# Results for films that contain sulfur: mean nearest-neighbour distance, surface energy, band gap and electron affinity

For 8 films that contain sulfur, the mean nearest-neighbour distance, surface energy, band gap and electron affinity come from calculations with HSE06 in the unnamed plane-wave code. The table collects them.

```
crystal          crystal structure    film  mean nearest-neighbour distance (Å)  surface energy (J/m²)  band gap (eV)  electron affinity (eV)
Ag2SnSeS2(100)              Cmc2_1  12.2 Å                               2.4318                   0.12           1.85                    4.10
AgSbS(100)                    Pnma  12.3 Å                               2.4504                   0.20           0.97                    4.19
In2S3(10-10)                  R-3c   5.7 Å                               2.4196                   0.25           2.97                    4.26
BaTiS4(001)                   C2/c  13.9 Å                               2.3105                   0.25           2.29                    3.50
SrCu2SiS4(100)               I-42m   9.2 Å                               2.2823                   0.36           2.52                    3.19
AlAgHg2S4(100)               I-42m   5.8 Å                               2.3044                   0.36           3.08                    3.93
Mg2ZnCd2S5(100)               Imm2   8.0 Å                               2.3952                   0.48           3.27                    3.48
Mg2InCuS4(100)               I-42m  14.0 Å                               2.3943                   1.14           2.27                    3.49
```

The electron affinity is largest for In2S3(10-10) (4.26 eV) and smallest for SrCu2SiS4(100) (3.19 eV). The electron affinity and the surface energy tend to move in opposite directions. A larger electron affinity usually comes with a lower surface energy. Compare In2S3(10-10) with Ag2SnSeS2(100). The electron affinity is 4.26 eV for In2S3(10-10) and 4.10 eV for Ag2SnSeS2(100). The surface energy is 0.25 J/m² for In2S3(10-10) and 0.12 J/m² for Ag2SnSeS2(100), so it is higher for the crystal with the larger electron affinity.